Substitution energy and distance to the site's neighbours of iodine-doped crystals

For 11 iodine-doped crystals, the substitution energy and distance to the site's neighbours were computed at the r2SCAN level with the unnamed code. The table gives the results.

```
crystal        crystal structure                            defect  substitution energy (eV)  mean distance to neighbours (Å)
Sb3Te2                      R-3m         I-doped, cell of 65 atoms                    -0.700                            3.430
MgSe                    wurtzite         I-doped, cell of 72 atoms                     2.726                            2.947
CuBSe2                     I-42d         I-doped, cell of 32 atoms                     2.450                            2.463
Cd8Se3S5                    P3m1         I-doped, cell of 48 atoms                     1.300                            3.029
Cu3AsS4                   Pmn2_1         I-doped, cell of 32 atoms                     1.190                            2.725
CdSe                   rock salt         I-doped, cell of 32 atoms                     0.198                            3.029
CdCu2SnTe2Se2               Fmm2         I-doped, cell of 32 atoms                     0.337                            2.875
BiSbTeSe2                      –  I-doped, sheet, cell of 35 atoms                     0.085                            3.396
Ga2TeS2                   I4_1md         I-doped, cell of 30 atoms                     1.220                            2.667
Cu2ZnSnS4                    I-4         I-doped, cell of 32 atoms                     1.441                            2.826
Hf5Te4                      I4/m         I-doped, cell of 27 atoms                     1.062                            2.979
```

The table shows a tendency for the substitution energy to drop as the distance to the site's neighbours rises. I-doped MgSe and I-doped Ga2TeS2 go against this tendency. I-doped MgSe has the larger distance to the site's neighbours (2.947 Å against 2.667 Å), yet its substitution energy, 2.726 eV, is higher than that of I-doped Ga2TeS2, 1.220 eV. I-doped Cd8Se3S5 and I-doped CdCu2SnTe2Se2 do not follow the tendency either. I-doped Cd8Se3S5 reaches the larger distance to the site's neighbours of the two (3.029 Å against 2.875 Å), yet its substitution energy (1.300 eV) is higher than that of I-doped CdCu2SnTe2Se2 (0.337 eV). The substitution energy spans from -0.700 eV for I-doped Sb3Te2 to 2.726 eV for I-doped MgSe. All defects are treated as neutral. Their energies refer to exchange of atoms with the pure elements.